Net spin moments per atom of crystals that contain sulfur

Calculations with PBEsol, run in VASP 6.6.1, provide the net spin moments per atom of the 9 crystals that contain sulfur listed below. The underlying structures are those obtained from an earlier relaxation with PBE. The mean atomic mass is obtained from the formula, not from the computational results.

```
crystal,mean atomic mass (u),net moment per atom (μB)
CeAsS (P4/nmm),82,0.2
YMnS3 (P6_3/mmc),48,0.8
FeCu2GeS4 (I-42m),48,0.5
SrCoSO2 (P4/mmm),42,0.0
Cr4FeCuS8 (F-43m),42,1.1
Cr3S4 (C2/m),41,1.3
CaFe2S4 (I4_1/amd),40,0.0
Na3LiFe4S8 (P1),35,0.0
Mn2SO4 (P2/c),29,1.4
```

The net spin moment per atom and the mean atomic mass show no evident connection across these crystals.